This brief covers 9 point defects in crystals that contain magnesium. For each, it gives distance to the site's neighbours and change in volume per atom. The values come from MACE-MPA-0 calculations run in MACE 0.3.16.

```
crystal,crystal structure,defect,mean distance to neighbours (Å),change in volume (%)
CaMg4Hf,P-6m2,25% Y,3.517,-0.94
CaMgSi,Pnma,"Ta-doped, cell of 24 atoms",3.140,-4.82
Mg3Pb4Se4S3,R3m,8.33% Sn,3.015,-0.47
K2MgH4,I4/mmm,"Sr-doped, +3.6% biaxial strain in the (001) plane, cell of 63 atoms",2.626,-0.32
MgZnO2,P3m1,"25% Sb, −1% biaxial strain in the (0001) plane",2.265,5.88
Mg2TaN3,C2/m,"Sn-doped, cell of 36 atoms",2.202,1.80
MgO,rock salt,25% F,2.189,8.77
MgSiN2,P3m1,"Al-doped, cell of 36 atoms",1.768,0.40
Mg2B2O5,P-1,10% N,1.386,1.98
```

The trend is negative. A larger change in volume per atom usually comes with a smaller distance to the site's neighbours. Compare MgZnO2 with 25% Sb with Al-doped MgSiN2. The change in volume per atom of MgZnO2 with 25% Sb is larger, at 5.88 % against 0.40 %. The distance to the site's neighbours of MgZnO2 with 25% Sb is larger, at 2.265 Å against 1.768 Å. This breaks the trend.